## Computed substitution energy, maximum atomic spin moment and density of states near the Fermi level for point defects in crystals that contain iron

Collected here are the substitution energy, maximum atomic spin moment and density of states near the Fermi level of 6 point defects in crystals that contain iron. None of the values is taken from experiment, since each was obtained in an LDA calculation with VASP.

```json
[
  {"crystal": "Fe7Co", "crystal structure": "Im-3m", "defect": "Pt-doped, cell of 32 atoms", "substitution energy (eV)": 0.194, "max. spin moment of an atom (μB)": 2.181, "DOS within 0.4 eV of the Fermi level (states/eV per atom)": 1.100},
  {"crystal": "FeNiPt2", "crystal structure": "P4/mmm", "defect": "Pd-doped, cell of 32 atoms", "substitution energy (eV)": 0.240, "max. spin moment of an atom (μB)": 2.941, "DOS within 0.4 eV of the Fermi level (states/eV per atom)": 1.095},
  {"crystal": "MnFeNiPt", "crystal structure": "P4mm", "defect": "Ag-doped, cell of 32 atoms", "substitution energy (eV)": 0.645, "max. spin moment of an atom (μB)": 2.885, "DOS within 0.4 eV of the Fermi level (states/eV per atom)": 1.059},
  {"crystal": "CrAl2Fe", "crystal structure": "P4/mmm", "defect": "W-doped, cell of 32 atoms", "substitution energy (eV)": 0.301, "max. spin moment of an atom (μB)": 2.175, "DOS within 0.4 eV of the Fermi level (states/eV per atom)": 0.903},
  {"crystal": "FeCoO4", "crystal structure": "–", "defect": "Cu-doped, sheet, cell of 36 atoms", "substitution energy (eV)": 2.969, "max. spin moment of an atom (μB)": 1.879, "DOS within 0.4 eV of the Fermi level (states/eV per atom)": 0.734},
  {"crystal": "GeFe2O4", "crystal structure": "spinel", "defect": "Ga-doped, cell of 28 atoms", "substitution energy (eV)": -0.842, "max. spin moment of an atom (μB)": 3.596, "DOS within 0.4 eV of the Fermi level (states/eV per atom)": 0.503}
]
```

As a rule, though not without exceptions, the crystals with a larger maximum atomic spin moment are those with a lower substitution energy. Not all crystals follow the trend, as Pd-doped FeNiPt2 and Pt-doped Fe7Co show. The maximum atomic spin moment is larger for Pd-doped FeNiPt2 (2.941 μB versus 2.181 μB), but the substitution energy of Pd-doped FeNiPt2, 0.240 eV, is higher than that of Pt-doped Fe7Co, 0.194 eV. Of all the crystals listed, Ga-doped GeFe2O4 shows the largest maximum atomic spin moment (3.596 μB) and Cu-doped FeCoO4 the smallest (1.879 μB). The defects are neutral, and their energies refer to atoms exchanged with the pure elements.